Crystals of space group Amm2: net spin moments per atom

Below are the net spin moments per atom of 9 crystals of space group Amm2. They were calculated with VASP, using r2SCAN. Structural relaxation had been done earlier with PBE+U, and those structures were used as input. The column for mean atomic mass was derived from the chemical formula, not calculated.

| crystal | mean atomic mass (u) | net moment per atom (μB) |
|---|---|---|
| V3CrO6F2 | 28.2 | 0.6 |
| V9CrO15F5 | 28.2 | 0.5 |
| V3NiO6F2 | 28.8 | 0.4 |
| CoRh3O6 | 46.4 | 0.3 |
| Sr2LaNi4O8 | 45.1 | 0.2 |
| BaLa3Ni2O8 | 57.1 | 0.2 |
| TaNbCr2O8 | 42.2 | 0.0 |
| SrV2PbO6 | 49.3 | 0.0 |
| La3Co2PbO8 | 62.1 | 0.0 |

A higher mean atomic mass generally went together with a smaller net spin moment per atom. Against this tendency, the net spin moment per atom of BaLa3Ni2O8 (0.2 μB) was larger than that of TaNbCr2O8 (0.0 μB), even though its mean atomic mass was higher (57.1 u against 42.2 u). The 3 crystals that contain fluorine had a mean net spin moment per atom of 0.5 μB, the others one of 0.1 μB.